The table below lists the Fermi velocity, elastic constant C13 and transverse speed of sound of 8 crystals that contain nitrogen, all calculated with PBE in VASP.

```
crystal  structure  mean Fermi velocity (×10⁵ m/s)  C13 (GPa)  transverse speed of sound (km/s)
AlWN2         P3m1                           2.367     150.28                              3.43
TiCrCN      P4/mmm                           3.029     112.61                              5.59
HgSiBiN       P3m1                           3.073      25.96                              1.37
GeSnN2        R-3m                           5.004      85.73                              3.16
TiCrN2      P4/mmm                           5.369     103.54                              5.39
TcN      NiAs type                           5.425     327.38                              4.10
ZrCrN2      P4/mmm                           5.528     100.28                              4.75
HfGeN2      P4/mmm                           6.999     106.92                              2.91
```

Between the Fermi velocity and the transverse speed of sound there is no clear relation in this table. The highest Fermi velocity in the table belongs to HfGeN2 (6.999 ×10⁵ m/s), the lowest to AlWN2 (2.367 ×10⁵ m/s).